### Films with (001) faces, with electron affinity, band gap and ionisation energy

The table lists electron affinity, band gap and ionisation energy for 9 films with (001) faces. All values were calculated with HSEsol in VASP 6.6.1. Structures were relaxed beforehand with r2SCAN, not with the method used here.

```
crystal      crystal structure    film  electron affinity (eV)  band gap (eV)  ionisation energy (eV)
MgTe(001)            rock salt  14.9 Å                    4.37            1.1                     5.5
MgZnO2(001)           I4_1/amd   4.3 Å                    2.81            2.8                     5.6
YbS(001)             rock salt  11.3 Å                    2.80            2.9                     5.7
YWN3(001)                 C2/c  11.6 Å                    3.71            2.6                     6.3
CaTiO3(001)               Pnma   5.3 Å                    2.55            4.5                     7.0
ScGaO3(001)               Pnma  10.0 Å                    3.08            4.4                     7.5
TiO2(001)                 Pnma   9.0 Å                    3.63            4.1                     7.7
BeO(001)              P4_2/mnm   8.1 Å                    1.28            7.0                     8.3
Ta2O5(001)                C2/c   8.1 Å                    5.07            4.4                     9.5
```

Where the band gap is larger, the ionisation energy is usually higher as well. Compare CaTiO3(001) (band gap 4.5 eV, ionisation energy 7.0 eV) with TiO2(001) (band gap 4.1 eV, ionisation energy 7.7 eV). CaTiO3(001) has the larger band gap, yet the lower ionisation energy. The largest band gap is found for BeO(001) (7.0 eV), the smallest for MgTe(001) (1.1 eV). The mean band gap is 4.5 eV for the 6 crystals that contain oxygen and 2.2 eV for all others.